Surface energy and mean nearest-neighbour distance calculated for films that contain nitrogen

The table below gives the surface energy and mean nearest-neighbour distance for 17 films that contain nitrogen. All values were obtained from CHGNet 0.3.0 calculations carried out in the chgnet package.

```
crystal             crystal structure    film  surface energy (J/m²)  mean nearest-neighbour distance (Å)
InN(10-10)                   wurtzite  15.3 Å                   0.65                               2.1537
AlN(11-20)                   wurtzite   7.8 Å                   1.68                               1.8492
Zr2N(100)                      rutile   8.1 Å                   1.22                               2.2231
AlBN2(11-20)                     P3m1   4.3 Å                   0.68                               1.5685
LiSiNO(100)                    Pca2_1  10.5 Å                   1.20                               1.7120
ZrRuN2(11-20)                    R-3m   5.0 Å                   0.59                               2.1038
HfTaN2(11-20)                   P-6m2   4.5 Å                   1.20                               2.0961
Sc4AlInN6(010)                   C2/m   9.4 Å                   1.25                               2.1001
Ta2N(10-10)                     P-31m   4.6 Å                   1.73                               2.1058
ScN(110)                    rock salt  16.0 Å                   1.51                               2.1758
Si2N2O(110)                    Cmc2_1  14.1 Å                   1.57                               1.6717
Al2GaB3P3N3(10-10)               P31m   9.6 Å                   0.52                               1.7383
AlIn3N4(11-20)                   P3m1   3.4 Å                   0.70                               1.9807
GaAl3N4(100)                   Pmn2_1   6.3 Å                   1.50                               1.8449
ZrTiN2(11-20)                    R-3m   6.2 Å                   1.26                               2.0509
NbWCN(010)                         Cm   5.8 Å                   1.70                               2.0937
HfN(10-10)                  NiAs type   8.1 Å                   1.03                               2.2155
```

Within this set, the mean nearest-neighbour distance and the surface energy show no clear relation to each other.